For 18 crystals that contain vanadium, the table reports the shear modulus and Poisson's ratio as calculated with MACE-MPA-0 in MACE.

| crystal | structure | shear modulus (GPa) | Poisson's ratio |
|---|---|---|---|
| Ta5V3N8 | Amm2 | 161 | 0.2701 |
| Hf3VCN3 | I4mm | 156 | 0.2516 |
| ZrVC2 | P4/mmm | 152 | 0.2427 |
| VSi2 | P6_422 | 149 | 0.2288 |
| Nb2VCN2 | P-3m1 | 133 | 0.2903 |
| Ta2VWC2 | P3m1 | 125 | 0.3079 |
| Hf2VN3 | P2/m | 115 | 0.2927 |
| TiTa2NbV2C4 | Pm | 110 | 0.3105 |
| VMn2Al | P4_2/mmc | 106 | 0.2453 |
| TaVCN | P3m1 | 101 | 0.3383 |
| ZrNbVN3 | I4mm | 97 | 0.3428 |
| TaVW2 | P4/mmm | 90 | 0.3564 |
| TaVN | Cm | 88 | 0.3410 |
| Ta4NbVN6 | P3 | 81 | 0.3493 |
| Ti3VCo8Sn4 | Pm-3m | 44 | 0.3808 |
| VCoCu | I4mm | 36 | 0.3982 |
| ZrV | Cmmm | 23 | 0.3895 |
| VNiPt | P4/nmm | 21 | 0.4337 |

Of all entries, Ta5V3N8 has the highest shear modulus (161 GPa) and VNiPt the lowest shear modulus (21 GPa). As a rule, the Poisson's ratio is lower where the shear modulus is higher, with some exceptions. Ta5V3N8 runs against this trend. Its shear modulus is higher than that of VSi2 (161 GPa against 149 GPa), yet its Poisson's ratio is higher (0.2701 against 0.2288). Likewise, Nb2VCN2 has a higher shear modulus than VMn2Al (133 GPa against 106 GPa) and still a higher Poisson's ratio (0.2903 against 0.2453).